## Calculated minimum optical phonon frequency, mean nearest-neighbour distance and elastic constant C13 across crystals that contain indium

Using MACE 0.3.16 with MACE-MPA-0+D3(BJ), we calculated the minimum optical phonon frequency, mean nearest-neighbour distance and elastic constant C13 of 12 crystals that contain indium, and the results are collected in the table. Values of mean atomic mass follow from the formula alone.

```
crystal     structure  mean atomic mass (u)  min. optical phonon at Γ (cm⁻¹)  mean nearest-neighbour distance (Å)  C13 (GPa)
Al2GaInO6       P-6m2                  33.5                          -213.80                                1.984      84.05
ScInO3            R-3                  41.6                           137.32                                2.089     111.18
ScInO3           R-3c                  41.6                          -158.82                                2.071      82.52
Ga2InCuO4       P-6m2                  47.7                            49.58                                1.985      66.44
YSc2In2N5        R-3m                  47.8                            74.61                                2.308      94.72
AlInSe3           R32                  75.7                            49.26                                2.581      47.16
In4SbAsP2       P-42m                  89.7                            49.19                                2.620      50.89
In5SbAs2P2        R3m                  90.8                            25.27                                2.610      38.40
In8As7P         I-42m                  92.1                            49.49                                2.622      52.44
InSbSe3           R3m                  94.7                            41.93                                2.771      21.58
InSe            P-6m2                  96.9                            17.01                                2.660       9.37
InGeTe3           R-3                 114.0                            34.30                                2.647      14.79
```

Values of elastic constant C13 range from 9.37 GPa for InSe up to 111.18 GPa for ScInO3 (R-3). Crystals with a higher mean atomic mass mostly have a lower elastic constant C13, though there are exceptions. Consider YSc2In2N5 and ScInO3 (R-3c). Although the mean atomic mass of YSc2In2N5 is higher (47.8 u against 41.6 u), its elastic constant C13 is higher: 94.72 GPa against 82.52 GPa. Also against the trend: In8As7P has a higher mean atomic mass than AlInSe3 (92.1 u vs. 75.7 u) but a higher elastic constant C13 (52.44 GPa vs. 47.16 GPa). Splitting the table, the 3 crystals that contain scandium average 96.14 GPa in elastic constant C13, while the others average 42.79 GPa. Negative entries in the phonon table denote imaginary frequencies, which indicate that the structure is not stable in this form.